**Survey of maximum atomic spin moment, maximum gap near the Fermi level, maximum shift of a host atom and outward shift of the neighbours in point defects in crystals that contain nitrogen**

This table brings together the maximum atomic spin moment, maximum gap near the Fermi level, maximum shift of a host atom and outward shift of the neighbours of 7 point defects in crystals that contain nitrogen. The numbers come from calculations with PBEsol in the unnamed plane-wave code.

| crystal | crystal structure | defect | max. spin moment of an atom (μB) | max. gap near the Fermi level (eV) | max. shift of a host atom (Å) | mean outward shift of neighbours (Å) |
|---|---|---|---|---|---|---|
| Si3N4 | P6_3/m | N vacancy (site 1 of 2), cell of 41 atoms | 0.049 | 2.397 | 0.09 | -0.091 |
| ScAl2GaN4 | Pm | N vacancy (next to 1 Al, 2 Ga and 1 Sc), cell of 31 atoms | 0.076 | 1.448 | 0.14 | -0.075 |
| ScAl2N3 | P6_3mc | N vacancy (next to 1 Al and 3 Sc), cell of 47 atoms | 0.086 | 1.283 | 0.07 | -0.057 |
| Ge2SiN4 | Pm | Si vacancy (site 2 of 2), cell of 41 atoms | 0.700 | 2.200 | 0.21 | 0.098 |
| SiGe3Sn2N8 | R3m | Ge vacancy, cell of 27 atoms | 0.593 | 0.348 | 0.32 | 0.146 |
| GaN | zinc blende | Ga vacancy, cell of 31 atoms | 0.444 | 1.282 | 0.19 | 0.185 |
| GaAlN2 | P3m1 | Ga-on-N antisite (next to 3 Al and 1 Ga), cell of 36 atoms | 0.234 | 1.244 | 0.34 | 0.329 |

- The maximum gap near the Fermi level and the outward shift of the neighbours pull in opposite directions. A larger maximum gap near the Fermi level usually means a smaller outward shift of the neighbours.
- An exception to this trend shows up with the Si vacancy in Ge2SiN4 and the N vacancy in ScAl2GaN4. Although the Si vacancy in Ge2SiN4 has the larger maximum gap near the Fermi level of the two (2.200 eV against 1.448 eV), its outward shift of the neighbours is larger, at 0.098 Å against -0.075 Å.
- The largest maximum gap near the Fermi level belongs to the N vacancy in Si3N4 and the smallest maximum gap near the Fermi level to the Ge vacancy in SiGe3Sn2N8, with 2.397 eV and 0.348 eV respectively.